The table lists 7 titanium vacancies. For each, it gives the gap between filled and empty levels and maximum atomic spin moment. The values were calculated with PBE in GPAW 26.7.0. The geometries came from an earlier relaxation with PBEsol.

```
crystal     crystal structure                                                                 defect  gap between filled and empty levels (eV)  max. spin moment of an atom (μB)
TiRuTe           half-Heusler                                           Ti vacancy, cell of 23 atoms                                     0.000                             0.261
Li2TiO3                  Immm                                           Ti vacancy, cell of 29 atoms                                     0.000                             0.309
CaTi4P6O24                R-3                             Ti vacancy (site 1 of 2), cell of 34 atoms                                     0.039                             0.344
TiO2                 I4_1/amd  Ti vacancy, +2.4% biaxial strain in the (001) plane, cell of 23 atoms                                     0.061                             0.364
Ti3PbO8                  Cmmm                             Ti vacancy (site 1 of 2), cell of 23 atoms                                     0.000                             0.370
HfTi3O8                    P2                             Ti vacancy (site 1 of 3), cell of 23 atoms                                     0.079                             0.420
TiSi2O6                  C222                                           Ti vacancy, cell of 35 atoms                                     0.244                             0.514
```

A larger gap between filled and empty levels generally went with a larger maximum atomic spin moment. This was a tendency, not a strict rule. The Ti vacancy in CaTi4P6O24 went against this. Its gap between filled and empty levels was larger than that of the Ti vacancy in Ti3PbO8 (0.039 eV against 0.000 eV). Yet its maximum atomic spin moment was smaller: 0.344 μB against 0.370 μB.